## Crystals that contain barium: band gaps

This table collects calculated band gaps for 15 crystals that contain barium. The calculations were carried out in VASP with HSE06. The geometries come from an earlier relaxation with PBEsol. It should be said that the mean atomic mass is taken from the formula and is not an output of the calculations.

```
crystal,mean atomic mass (u),band gap (eV)
BaCaLi2Sb2 (P-3m1),72.47,0.771
BaSrIr2O6 (P4/mmm),70.54,0.000
Ba2SrHf3O9 (P4/mmm),69.45,5.187
Ba2CdWO6 (Fm-3m),66.69,4.510
BaSi2 (P6/mmm),64.50,0.000
Ba2YTaO6 (Fm-3m),64.05,4.972
Ba2CeSnO6 (P4/mmm),62.95,4.315
BaNb2PbO6 (P4/mmm),62.63,0.000
Ba2TaFeO6 (Fm-3m),60.74,2.715
BaSrW2O8 (I-4),60.05,5.910
Ba2ZrSnO6 (Fm-3m),58.06,5.880
Ba2CeTiO6 (P4/mmm),55.86,3.950
Ba3HfTi2O9 (P4/mmm),55.35,3.127
BaSrRh2O6 (P4/mmm),52.68,0.000
BaZrAl2O6 (R32),37.85,4.591
```

With nearly equal mean atomic mass, 64.50 u for BaSi2 and 64.05 u for Ba2YTaO6, the two crystals still have a clearly different band gap, 0.000 eV and 4.972 eV. In this table there is no clear relationship between the mean atomic mass and the band gap.

It should be remembered that these calculations cannot tell us whether every one of these crystals can be made. Some are known only on paper.